The substitution energy, change in volume per atom, maximum gap near the Fermi level and distance to the site's neighbours of point defects in crystals that contain aluminium

The table below lists the substitution energy, change in volume per atom, maximum gap near the Fermi level and distance to the site's neighbours of 6 point defects in crystals that contain aluminium, calculated with PBE+D3 in CP2K 2026.2.

| crystal | crystal structure | defect | substitution energy (eV) | change in volume (%) | max. gap near the Fermi level (eV) | mean distance to neighbours (Å) |
|---|---|---|---|---|---|---|
| Al2AsP | R3m | S-doped, +1.5% biaxial strain in the (0001) plane, cell of 28 atoms | 0.000 | −0.971 | 1.54 | 2.4550 |
| Al2GaAsP2 | P3m1 | Zn-doped, cell of 24 atoms | 1.101 | −0.426 | 1.24 | 2.4267 |
| Al2Se2BrCl | Pmm2 | O-doped, −1.2% biaxial strain in the (001) plane, cell of 24 atoms | −0.886 | −0.297 | 1.04 | 1.7386 |
| Al4AsP3 | Amm2 | Te-doped, −1.2% biaxial strain in the (001) plane, cell of 32 atoms | 1.203 | 0.655 | 1.02 | 2.6439 |
| Al7As6P | Imm2 | Cd-doped, cell of 28 atoms | 1.482 | 1.390 | 1.44 | 2.5838 |
| AlBAs2 | R3m | Si-doped, cell of 28 atoms | −0.237 | 3.326 | 0.36 | 2.4714 |

As a general tendency, rather than a rule, the crystals with a higher substitution energy are also those with a larger distance to the site's neighbours. Zn-doped Al2GaAsP2 departs from this tendency: its substitution energy is higher than that of Si-doped AlBAs2 (1.101 eV against −0.237 eV), yet its distance to the site's neighbours is smaller (2.4267 Å against 2.4714 Å).